**Computed elastic constant C44 and formation energy across crystals of space group P4mm**

Here are calculated values for 8 crystals of space group P4mm, covering elastic constant C44 and formation energy, obtained with PET-MAD-S 1.6 using UPET 0.3.1.

```
crystal      C44 (GPa)  formation energy (eV/atom)
BaPd2TeC            23                       -0.15
Rb2Mg2SbP           13                       -0.75
Na2Mg2SbP            5                       -0.70
Ta3WMo4N4          128                       -0.71
ScAl2GaN4          210                       -1.28
K2Mg2SbP            15                       -0.77
Cs2Mg2SbP           14                       -0.75
Nb2Mo2Si7Ge        190                       -0.42
```

Looking at the elastic constant C44, the extremes are ScAl2GaN4 at 210 GPa and Na2Mg2SbP at 5 GPa. Sorting by elastic constant C44 tells little about the formation energy here, as the two do not appear to be related. Splitting the table, the 4 crystals that contain phosphorus come to a mean elastic constant C44 of 12 GPa, and the others to 138 GPa.